**Films that contain aluminium: electron affinity and minimum direct gap**

For 14 films that contain aluminium, the electron affinity and minimum direct gap given below were calculated with HSE06, using VASP 6.6.1. Structural relaxation preceded these calculations and was performed with PBE.

\begin{tabular}{lrrrr}
\hline
crystal & crystal structure & film & electron affinity (eV) & minimum direct gap (eV) \\
\hline
Al2InSb2As(11-20) & P3m1 & 8.7 Å & 3.8 & 1.809 \\
CaLaAlO4(100) & I4mm & 5.6 Å & 1.8 & 3.056 \\
AlP(110) & zinc blende & 9.7 Å & 4.5 & 2.020 \\
AlGaInAs3(11-20) & P3m1 & 6.2 Å & 4.5 & 1.294 \\
AlGaSbP(11-20) & P3m1 & 4.1 Å & 3.6 & 2.415 \\
MgAl2N2(11-20) & R-3m & 7.6 Å & 3.2 & 1.514 \\
AlSb(110) & zinc blende & 6.6 Å & 4.8 & 1.024 \\
SrCaAl4Si4(11-20) & – & 8 Å, Sr at the surface & 2.9 & 1.080 \\
AlInP2(11-20) & R3m & 4.0 Å & 3.4 & 2.933 \\
ScAlGaN3(010) & Imm2 & 6.6 Å & 2.1 & 3.040 \\
YAl3N4(11-20) & P3m1 & 6.5 Å & 2.1 & 3.184 \\
Al5As2P3(100) & – & 8 Å, As at the surface & 4.0 & 2.076 \\
Al2O3(0001) & R-3c & 4.4 Å & 1.9 & 4.849 \\
Al4GaP5(11-20) & R3m & 3.9 Å & 3.5 & 3.058 \\
\hline
\end{tabular}

Of the crystals listed, AlSb(110) has the largest electron affinity (4.8 eV) and CaLaAlO4(100) the smallest (1.8 eV). Crystals with a larger minimum direct gap generally have a smaller electron affinity.

Although Al5As2P3(100) has a larger minimum direct gap than SrCaAl4Si4(11-20) (2.076 eV and 1.080 eV), its electron affinity of 4.0 eV is larger than the 2.9 eV of SrCaAl4Si4(11-20). Although their minimum direct gap is almost equal, 3.056 eV for CaLaAlO4(100) and 3.058 eV for Al4GaP5(11-20), the two differ clearly in electron affinity: 1.8 eV against 3.5 eV. For the 3 crystals that contain nitrogen, the electron affinity averages 2.5 eV. The remaining crystals average 3.5 eV.